### Calculated values of volume per atom, effective hole mass, minimum direct gap and effective electron mass: crystals of space group R-3m that contain nitrogen

Calculated volume per atom, effective hole mass, minimum direct gap and effective electron mass are given below for 11 crystals of space group R-3m that contain nitrogen. All values were obtained with r2SCAN using VASP 6.6.1.

| crystal | volume per atom (Å³) | hole mass (mₑ) | minimum direct gap (eV) | electron mass (mₑ) |
|---|---|---|---|---|
| Y4InN5 | 14.2 | 0.48 | 1.6 | 0.36 |
| YSc2GaN4 | 11.7 | 0.63 | 1.8 | 0.35 |
| Ca3MgC4N8 | 13.5 | 0.92 | 4.3 | 0.59 |
| In3BN4 | 10.9 | 0.57 | 0.8 | 0.12 |
| MgGeN2 | 9.4 | 0.70 | 3.5 | 0.41 |
| KN3 | 20.3 | 2.34 | 5.0 | 1.05 |
| Sc4AlN5 | 10.8 | 0.41 | 1.7 | 0.29 |
| LuAl2CNO | 11.8 | 0.44 | 1.6 | 0.36 |
| Y6ScGaN8 | 13.6 | 0.51 | 1.3 | 0.30 |
| TaAgN2 | 13.5 | 0.35 | 1.5 | 0.37 |
| TaAuN2 | 13.4 | 0.16 | 0.6 | 0.32 |

As a rule, though not always, a larger effective hole mass comes with a larger minimum direct gap. In3BN4 does not follow this pattern: its effective hole mass is larger than that of Sc4AlN5 (0.57 mₑ against 0.41 mₑ), yet its minimum direct gap is smaller (0.8 eV against 1.7 eV). Of the crystals listed, KN3 has the largest minimum direct gap (5.0 eV) and TaAuN2 the smallest (0.6 eV).